**Crystals that contain thallium: elastic constant C11 and Debye temperature from calculation**

We calculated the elastic constant C11 and Debye temperature of 20 crystals that contain thallium using r2SCAN as implemented in VASP. The table below collects the values.

```
crystal,C11 (GPa),elastic Debye temperature (K)
TlI (CsCl type),36.9,108
LuTlSe2 (R-3m),82.5,199
LaTlTe2 (R-3m),54.4,160
MnTlF3 (cubic perovskite),127.6,278
TlAgS2 (I-42d),63.3,167
Sc3TlC (Pm-3m),229.2,466
YTl3 (Cu3Au type),72.5,142
Y3TlP4 (Pm-3m),177.4,339
Lu3TlC (Pm-3m),215.8,315
TlCuTe2 (P-4m2),69.4,164
TlMo3N (Pm-3m),467.6,445
TlAs (zinc blende),63.6,180
TlBiO3 (cubic perovskite),233.4,338
TlCuSe2 (P-4m2),83.1,187
LaTlS2 (R-3m),81.6,213
Ti3TlN (Pm-3m),168.7,185
LaTlSe2 (R-3m),70.7,186
YTlSe2 (R-3m),80.0,214
LaTlHg2 (Heusler),61.1,110
Y3TlC (Pm-3m),184.8,368
```

Where the elastic constant C11 was higher, the Debye temperature was usually higher too. Not every pair followed this tendency. Ti3TlN had the higher elastic constant C11 (168.7 GPa against 80.0 GPa for YTlSe2), yet its Debye temperature was lower: 185 K against 214 K. The series LaTlS2 213 K, LaTlSe2 186 K, LaTlTe2 160 K replaced one element by the next one down its group, and the Debye temperature dropped with each step. The Debye temperature ranged from 108 K for TlI to 466 K for Sc3TlC.